# Band gap, electron affinity and ionisation energy for a set of films that contain oxygen

Calculations with LDA in CP2K gave the band gap, electron affinity and ionisation energy of 6 films that contain oxygen, which are listed here. The calculations used structures previously relaxed with PBEsol.

| crystal | crystal structure | film | band gap (eV) | electron affinity (eV) | ionisation energy (eV) |
|---|---|---|---|---|---|
| MgGeO3(100) | C2/m | 10.7 Å | 1.7 | 4.9 | 6.654 |
| Si4SbN3O2(110) | – | 9 Å, Sb at the surface | 0.6 | 4.4 | 5.056 |
| SiGeN2O(001) | P2_1 | 19.2 Å | 2.8 | 4.0 | 6.840 |
| GaInCu2O4(11-20) | P-3m1 | 6.3 Å | 0.5 | 4.8 | 5.283 |
| TiGeO4(010) | Cmmm | 12.9 Å | 1.2 | 6.9 | 8.079 |
| InCu3O2(0001) | R-3m | 6.5 Å | 1.0 | 4.2 | 5.154 |

As a rule, though with exceptions, the crystals with a higher ionisation energy also have a larger band gap. The tendency does not hold for GaInCu2O4(11-20) and Si4SbN3O2(110). The ionisation energy of GaInCu2O4(11-20) is higher, 5.283 eV against 5.056 eV, but its band gap, 0.5 eV, is smaller than that of Si4SbN3O2(110), 0.6 eV. Averaged over the 3 crystals that contain germanium, the band gap is 1.9 eV, against 0.7 eV for the rest.